### Calculated Debye temperature and Young's modulus of crystals of 5 elements

We calculated the Debye temperature and Young's modulus of 7 crystals of 5 elements. The calculations used SevenNet-0 and were run in SevenNet. The mean atomic mass column is not computed. It is fixed by the chemical formula.

```
crystal         structure  elastic Debye temperature (K)  Young's modulus (GPa)  mean atomic mass (u)
Hf2Ti2NbC4N          Imm2                          577.6                 348.52                  60.8
Hf2Ti2NbC3N2         Imm2                          582.9                 358.57                  61.0
La2C2BrN4Cl           P-1                          315.9                  73.11                  47.3
Hf2TiSnC2O2            Pm                          279.7                  93.07                  72.4
HfSiGeSnO8           Imm2                          610.6                 286.69                  43.8
Mg3ScAl3In2O12         Cm                          557.7                 161.45                  29.5
Sc2AlGaSiO8            Cm                          578.8                 158.49                  26.4
```

The Debye temperature and the Young's modulus tend to rise together. A higher Debye temperature usually comes with a higher Young's modulus. La2C2BrN4Cl and Hf2TiSnC2O2 go against this. La2C2BrN4Cl has a higher Debye temperature (315.9 K against 279.7 K), yet its Young's modulus is lower (73.11 GPa against 93.07 GPa). HfSiGeSnO8 has the highest Debye temperature in the table, 610.6 K. Hf2TiSnC2O2 has the lowest, 279.7 K. The mean Debye temperature is 439.0 K for the 4 crystals that contain carbon, and 582.4 K for the others.